Crystals of the NiAs type: density, lattice parameter a and formation energy

For 11 crystals of the NiAs type, the density, lattice parameter a and formation energy were calculated with PET-OMat-S in UPET and collected in the table below. The column of mean atomic mass was derived from the chemical formula alone and was not calculated.

| crystal | mean atomic mass (u) | density (g/cm³) | a (Å) | formation energy (eV/atom) |
|---|---|---|---|---|
| VS | 42 | 5.2 | 3.18 | −0.8782 |
| FeS | 44 | 6.0 | 3.32 | −0.2519 |
| ZnS | 49 | 4.8 | 3.63 | −0.4767 |
| CrSe | 65 | 5.6 | 3.82 | −0.2780 |
| BeTe | 68 | 5.8 | 3.86 | 0.1381 |
| CdS | 72 | 5.7 | 3.89 | −0.4692 |
| SiSn | 73 | 5.2 | 3.97 | 0.3934 |
| CoTe | 93 | 8.9 | 3.89 | −0.0633 |
| RhTe | 115 | 9.4 | 4.05 | −0.3044 |
| LaI | 133 | 6.6 | 3.98 | −1.1821 |
| BiSe | 144 | 8.5 | 3.93 | −0.1385 |

In most pairs of crystals, the one with the larger lattice parameter a also had the higher mean atomic mass. RhTe and BiSe did not fit this. The lattice parameter a of RhTe was larger (4.05 Å against 3.93 Å), but its mean atomic mass, 115 u, was lower than the 144 u of BiSe. The lattice parameter a ranged from 3.18 Å for VS to 4.05 Å for RhTe. SiSn and LaI had nearly the same lattice parameter a (3.97 Å and 3.98 Å) but clearly different mean atomic masses (73 u and 133 u).